The table lists the elastic constant C12, mean nearest-neighbour distance, Debye temperature and Young's modulus of 6 crystals that contain selenium, as calculated with r2SCAN in the unnamed code.

```
crystal	C12 (GPa)	mean nearest-neighbour distance (Å)	elastic Debye temperature (K)	Young's modulus (GPa)
Cu2Se (Pn-3m)	58.0	2.24	40.00	1.6
CuSe (zinc blende)	73.8	2.36	177.35	34.1
ZnAg2SiSe4 (I-4)	50.8	2.40	200.45	44.0
ZnAlInSe4 (I-4)	35.2	2.45	243.14	57.3
MgCdSe2 (P-4m2)	30.1	2.60	212.60	44.2
ScSe (NiAs type)	40.6	2.75	390.85	131.0
```

Among the listed crystals, the Young's modulus is highest for ScSe, at 131.0 GPa, and lowest for Cu2Se, at 1.6 GPa. The order by Debye temperature and the order by Young's modulus are identical for all crystals in the table.